Density of states near the Fermi level and degree of spin polarisation near the Fermi level in a set of crystals that contain aluminium

Below are density of states near the Fermi level and degree of spin polarisation near the Fermi level for 14 crystals that contain aluminium. They come from calculations with PBEsol, carried out in FLEUR MaX-R8.1. These calculations start from structures relaxed earlier with r2SCAN. The mean atomic mass is fixed by the formula and is not an output of the calculations.

| crystal | structure | DOS within 0.2 eV of the Fermi level (states/eV per atom) | degree of spin polarisation (%) | mean atomic mass (u) |
|---|---|---|---|---|
| Al2CoRh | P4/mmm | 0.36 | 19.53 | 54.0 |
| Al4CoCu2Pt | Cmmm | 0.37 | 19.23 | 61.1 |
| LaTiAl2O6 | P-3m1 | 0.38 | 93.48 | 33.7 |
| Al4CoPtRh2 | P4/mmm | 0.48 | 14.29 | 71.0 |
| Al4Co2Ni | Cm | 0.53 | 20.27 | 40.6 |
| Al3CoNiPt | Amm2 | 0.56 | 17.72 | 65.6 |
| Al4Co2Pt | Cm | 0.60 | 33.74 | 60.1 |
| CrAl2FeCo4 | R-3m | 0.60 | 93.96 | 49.7 |
| MnAlNi2 | Heusler | 0.68 | 32.96 | 49.8 |
| TiAl3Co3W | R-3m | 0.71 | 20.73 | 61.2 |
| AlCoRu | half-Heusler | 0.74 | 11.47 | 62.3 |
| Al2FeCo4W | R-3m | 0.81 | 16.34 | 66.2 |
| AlCoCuIr | P3m1 | 0.93 | 9.15 | 85.4 |
| AlCoAg | half-Heusler | 1.84 | 74.22 | 64.6 |

The degree of spin polarisation near the Fermi level is highest for CrAl2FeCo4, with 93.96 %, and lowest for AlCoCuIr, with 9.15 %. There is a tendency for the mean atomic mass to go down as the degree of spin polarisation near the Fermi level goes up, with some exceptions. AlCoAg and Al2CoRh go against this tendency. AlCoAg has the higher degree of spin polarisation near the Fermi level (74.22 % against 19.53 %), yet its mean atomic mass is higher (64.6 u against 54.0 u).